Below you'll find density and mean nearest-neighbour distance for 13 crystals that contain phosphorus. These are calculated values. I used CP2K with PBE. The mean atomic mass is not a result of the runs. It comes from the formula.

```
crystal       structure  density (g/cm³)  mean nearest-neighbour distance (Å)  mean atomic mass (u)
AlGaPN               Pm             3.73                                 2.06                 35.42
CrP                Pnma             5.66                                 2.30                 41.48
Ga2PN             P-4m2             4.75                                 2.13                 46.11
ZrP2               Pnma             5.04                                 2.60                 51.06
Ga3AsP2          C222_1             4.36                                 2.41                 57.67
Ga2AsP             Ima2             4.54                                 2.42                 61.34
GaInAsP            Pmm2             4.78                                 2.49                 72.61
TaNb3P4              Cm             7.54                                 2.54                 72.95
Ga2In2SbAsP2       P3m1             4.84                                 2.54                 78.46
In3AsP2           I-4m2             4.81                                 2.61                 80.22
IrPS             Pmn2_1             8.93                                 2.26                 85.08
In2BSb2P           C2/m             5.70                                 2.43                 85.82
TaP              I4_1md            11.12                                 2.53                105.96
```

Density and mean atomic mass tend to go together. Where the density is higher, the mean atomic mass is usually higher too. The trend breaks for CrP and Ga2AsP. Their densities are 5.66 g/cm³ and 4.54 g/cm³, their mean atomic masses 41.48 u and 61.34 u. So CrP has the higher density but a lower mean atomic mass.

Each atom in Ga2AsP takes up 22.431 Å³, in CrP only 12.180 Å³. So Ga2AsP is less dense, although its atoms are heavier. For In3AsP2 the density is 4.81 g/cm³, for Ga2PN it is 4.75 g/cm³, so nearly the same. The mean atomic mass is 80.22 u for In3AsP2 but 46.11 u for Ga2PN. The density ranges from 3.73 g/cm³ for AlGaPN to 11.12 g/cm³ for TaP.